Calculated ionisation energy, minimum direct gap and electron affinity for single layers

Each of the 11 single layers in the table has its ionisation energy, minimum direct gap and electron affinity listed, as calculated with HSE06+D3(BJ) in the unnamed plane-wave code. All structures used here come from a prior relaxation with r2SCAN+D3(BJ).

| crystal | ionisation energy (eV) | minimum direct gap (eV) | electron affinity (eV) |
|---|---|---|---|
| Al2GaTe3 | 5.4 | 2.41 | 3.006 |
| Sn2O3 | 5.9 | 2.86 | 3.021 |
| Ge3As2P | 5.9 | 2.39 | 3.558 |
| GeBiTe3 | 5.6 | 2.03 | 4.013 |
| TiGeTe6 | 5.0 | 0.85 | 4.183 |
| Pt2Sn3S10 | 7.0 | 2.59 | 4.429 |
| ScSiSe3 | 6.8 | 2.24 | 4.607 |
| In2Bi2Sb2Te9 | 5.4 | 1.04 | 4.649 |
| Hf2Te3S | 5.0 | 0.30 | 4.651 |
| HfTi2Se6 | 5.6 | 0.99 | 5.111 |
| Nb2Sn3S10 | 5.9 | 0.63 | 5.508 |

No crystal here exceeds the electron affinity of Nb2Sn3S10, which is 5.508 eV, and none falls below that of Al2GaTe3, which is 3.006 eV. In most pairs, the crystal with the larger minimum direct gap has the smaller electron affinity. Compare Pt2Sn3S10 with Ge3As2P. With 2.59 eV, Pt2Sn3S10 has a larger minimum direct gap than Ge3As2P (2.39 eV), and still its electron affinity of 4.429 eV is larger than that of Ge3As2P, which is 3.558 eV. We find a further exception in ScSiSe3 and TiGeTe6. Here ScSiSe3 has the larger minimum direct gap, 2.24 eV versus 0.85 eV, while its electron affinity of 4.607 eV is larger than the value of 4.183 eV for TiGeTe6. For the 3 crystals that contain sulfur, the mean electron affinity is 4.863 eV. For all other crystals it is 4.018 eV.